# Calculated mean nearest-neighbour distance, maximum zone-centre phonon frequency without LO shift and minimum optical phonon frequency of crystals that contain antimony

Calculations with PBE+D3 in SIESTA 5.4.2 provided the mean nearest-neighbour distance, maximum zone-centre phonon frequency without LO shift and minimum optical phonon frequency of 8 crystals that contain antimony, which are summarized in the table below.

| crystal | structure | mean nearest-neighbour distance (Å) | max. phonon at Γ, no LO shift (cm⁻¹) | min. optical phonon at Γ (cm⁻¹) |
|---|---|---|---|---|
| AlGaSbAs | P3m1 | 2.5449 | 323.60 | 49.7 |
| Bi2Sb2Te3Se3 | C2/m | 2.9444 | 175.36 | 39.7 |
| CaCd2Sb2 | P-3m1 | 2.9438 | 170.89 | 52.1 |
| LiSbSe2 | P4/nmm | 2.7208 | 251.29 | 20.3 |
| AlGaIn2Sb4 | Cm | 2.7271 | 306.09 | 37.2 |
| GaInSb2 | R3m | 2.7331 | 208.71 | 37.2 |
| AlGaSbP | P3m1 | 2.4701 | 377.17 | 60.0 |
| AlGa2InSb4 | P3m1 | 2.7093 | 316.37 | 29.0 |

There is a general tendency for the mean nearest-neighbour distance to be smaller in crystals whose maximum zone-centre phonon frequency without LO shift is higher. Against this trend, Bi2Sb2Te3Se3 has a higher maximum zone-centre phonon frequency without LO shift than CaCd2Sb2 (175.36 cm⁻¹ versus 170.89 cm⁻¹), and still the mean nearest-neighbour distance of Bi2Sb2Te3Se3 is larger: 2.9444 Å against 2.9438 Å. Among these crystals, Bi2Sb2Te3Se3 has the largest mean nearest-neighbour distance (2.9444 Å), while AlGaSbP has the smallest (2.4701 Å). Calculations of this kind do not show whether all of these crystals can be made, and some of them exist only on paper.